**Band gap and volume per atom of crystals of space group P6/mmm that contain arsenic**

For 7 crystals of space group P6/mmm that contain arsenic, we calculated the band gap and volume per atom with PBE, running VASP 6.6.1. Here is what came out. We did not calculate the mean atomic mass. It is simply worked out from the formula.

| crystal | band gap (eV) | mean atomic mass (u) | volume per atom (Å³) |
|---|---|---|---|
| Li3As | 0.945 | 24 | 21.676 |
| KAs4ClO6 | 3.053 | 39 | 18.928 |
| KAs4BrO6 | 2.745 | 43 | 19.214 |
| KAs4IO6 | 2.340 | 47 | 19.948 |
| BaAsP | 0.000 | 81 | 27.366 |
| BaAs2 | 0.000 | 96 | 29.201 |
| Cs2Cd3As2Se | 0.000 | 104 | 61.949 |

Where the band gap is larger, the volume per atom is usually smaller. The band gap drops steadily along KAs4ClO6 3.053 eV, KAs4BrO6 2.745 eV, KAs4IO6 2.340 eV, where only one element moves down its group.